## Crystals that contain mercury: maximum zone-centre phonon frequency without LO shift, density of states near the Fermi level and volume per atom

For 9 crystals that contain mercury, the maximum zone-centre phonon frequency without LO shift, density of states near the Fermi level and volume per atom were computed at the PBEsol level with the unnamed plane-wave code. The results are collected in the table.

| crystal | max. phonon at Γ, no LO shift (cm⁻¹) | DOS within 0.2 eV of the Fermi level (states/eV per atom) | volume per atom (Å³) |
|---|---|---|---|
| Ac2ZnHg (Heusler) | 90 | 1.02 | 29.9 |
| TiHgPt2 (Heusler) | 162 | 0.68 | 16.3 |
| Sr2HgPt (R3m) | 138 | 0.59 | 34.8 |
| CaHg (CsCl type) | 133 | 0.56 | 25.7 |
| HgS (rock salt) | 146 | 0.45 | 20.3 |
| AlHg2 (I4/mmm) | 178 | 0.38 | 20.6 |
| AlCu5Hg2 (I4/mmm) | 299 | 0.25 | 13.9 |
| Cd3HgO4 (Pm-3m) | 362 | 0.12 | 13.2 |
| HgO (R3m) | 298 | 0.09 | 17.2 |

The maximum zone-centre phonon frequency without LO shift is mostly lower where the density of states near the Fermi level is higher. This tendency is not followed by TiHgPt2 and CaHg. Although TiHgPt2 has the higher density of states near the Fermi level (0.68 states/eV per atom against 0.56 states/eV per atom), its maximum zone-centre phonon frequency without LO shift is higher (162 cm⁻¹ against 133 cm⁻¹). Of all entries, the density of states near the Fermi level is highest for Ac2ZnHg (1.02 states/eV per atom) and lowest for HgO (0.09 states/eV per atom).